The table below gives the Young's modulus and volume per atom of 13 crystals that contain yttrium, as calculated with SevenNet-0 in SevenNet.

| crystal | Young's modulus (GPa) | volume per atom (Å³) |
|---|---|---|
| YScAl2N4 (Fmmm) | 259 | 11.014 |
| Y2TaNbO8 (P1) | 176 | 12.368 |
| Y2ScAlN4 (R-3m) | 221 | 12.379 |
| YScTa2O8 (P2) | 144 | 12.615 |
| YSc2In2N5 (Immm) | 222 | 12.822 |
| YAlO3 (P3m1) | 87 | 12.846 |
| Y3ScIn4O12 (R3) | 144 | 13.771 |
| Y2SiGeO7 (Cm) | 132 | 14.001 |
| PrYO2F2 (R3m) | 141 | 14.588 |
| YInO3 (C2/m) | 74 | 14.626 |
| GdY2Fe9 (R3m) | 92 | 15.242 |
| Y2MgAlIr2 (Pmma) | 68 | 19.465 |
| YGaPb (P-62m) | 18 | 25.125 |

The Young's modulus ranges from 18 GPa for YGaPb to 259 GPa for YScAl2N4. A tendency can be seen for the volume per atom to be smaller where the Young's modulus is higher. An exception is seen with PrYO2F2 and YAlO3: PrYO2F2 has the higher Young's modulus (141 GPa against 87 GPa), yet its volume per atom (14.588 Å³) is larger than that of YAlO3 (12.846 Å³). YSc2In2N5 and Y2TaNbO8 also depart from the tendency. Of the two, the higher Young's modulus belongs to YSc2In2N5 (222 GPa versus 176 GPa), whereas the volume per atom of YSc2In2N5, 12.822 Å³, is larger than the 12.368 Å³ of Y2TaNbO8. Averaged over the 3 crystals that contain nitrogen, the Young's modulus comes to 234 GPa. The other crystals give a mean of 108 GPa.